## Density and volume per atom of elemental crystals

The table lists density and volume per atom for 8 elemental crystals, calculated with PBEsol in VASP 6.6.1.

| crystal | structure | density (g/cm³) | volume per atom (Å³) |
|---|---|---|---|
| Os | bcc | 22.0 | 14.38 |
| Ta | Pm-3n | 16.5 | 18.23 |
| Tl | fcc | 12.0 | 28.29 |
| Sn | C2/m | 7.6 | 26.02 |
| Ag | diamond | 6.5 | 27.60 |
| Se | R-3 | 5.2 | 25.14 |
| Ba | I4_1/amd | 4.1 | 55.49 |
| K | Immm | 0.9 | 71.14 |

As a rule, the entries with higher densities show smaller volumes per atom. The trend breaks for Tl and Se. Although the density of Tl is higher, at 12.0 g/cm³ against 5.2 g/cm³, its volume per atom of 28.29 Å³ is larger than the 25.14 Å³ of Se. The higher density of Tl comes from the mass of its atoms alone. Its mean atomic mass is 204.4 u, compared with 79.0 u for Se, and this more than makes up for its larger volume per atom.